The density of states near the Fermi level and maximum atomic spin moment of 20 point defects in crystals that contain nickel fill the table below. None of these numbers is measured. SIESTA 5.4.2 computes them all with PBEsol.

| crystal | crystal structure | defect | DOS within 0.4 eV of the Fermi level (states/eV per atom) | max. spin moment of an atom (μB) |
|---|---|---|---|---|
| LaNi5 | P6/mmm | 16.7% K | 1.14 | 0.36 |
| ZnNi3 | Cu3Au type | 25% Cu | 1.29 | 0.39 |
| Ni | fcc | Pd-doped, cell of 27 atoms | 1.49 | 0.67 |
| Co3Ni3Sb2 | P4mm | 8.33% Cu | 0.90 | 0.69 |
| Co2NiCu | Pmm2 | 25% Pt | 1.09 | 1.66 |
| Co3Ni4Cu | P3m1 | 25% Pd | 1.10 | 1.78 |
| NiPd | R-3m | 12.5% Co | 1.42 | 2.00 |
| ScZrNi3Ru3 | P-4m2 | 8.33% Fe | 1.06 | 2.05 |
| Mn2CoNiP2 | P2_1/m | 25% Fe | 0.64 | 2.36 |
| Fe3CoNi2 | P4/mmm | 25% Zn | 1.04 | 2.55 |
| FeNi | P4/mmm | 25% Pt, +0.75% biaxial strain in the (001) plane | 0.76 | 2.67 |
| Fe5Co4Ni | P4/mmm | 10% Cu | 0.80 | 2.71 |
| Fe2NiPd | P4/mmm | 25% Co | 0.79 | 2.73 |
| Fe6Co5Ni | Pmmm | 16.7% Cu | 0.74 | 2.74 |
| Fe3Co2Ni7 | Pmmm | 7.14% Au | 0.83 | 2.76 |
| Fe2Co3Ni3 | P4mm | 25% Ru | 1.06 | 2.78 |
| Co2NiPt | P3m1 | 25% Fe | 0.95 | 2.78 |
| FeCoNiPt | Pmmm | 25% Cu | 0.77 | 2.88 |
| Fe4Ni7Pt5 | P-4m2 | 20% Ag | 0.89 | 3.10 |
| MnFeNi5Pt | P4/mmm | 20% Li | 0.74 | 3.28 |

Crystals with a larger maximum atomic spin moment mostly have a lower density of states near the Fermi level. The trend does not hold for Fe4Ni7Pt5 with 20% Ag and Mn2CoNiP2 with 25% Fe. The maximum atomic spin moment of Fe4Ni7Pt5 with 20% Ag (3.10 μB) exceeds that of Mn2CoNiP2 with 25% Fe (2.36 μB), while the density of states near the Fermi level of Fe4Ni7Pt5 with 20% Ag (0.89 states/eV per atom) is higher than the 0.64 states/eV per atom of Mn2CoNiP2 with 25% Fe. A further counterexample comes from Fe2Co3Ni3 with 25% Ru and FeNi with 25% Pt. Fe2Co3Ni3 with 25% Ru carries the larger maximum atomic spin moment (2.78 μB against 2.67 μB), and still its density of states near the Fermi level comes out higher, at 1.06 states/eV per atom compared with 0.76 states/eV per atom for FeNi with 25% Pt.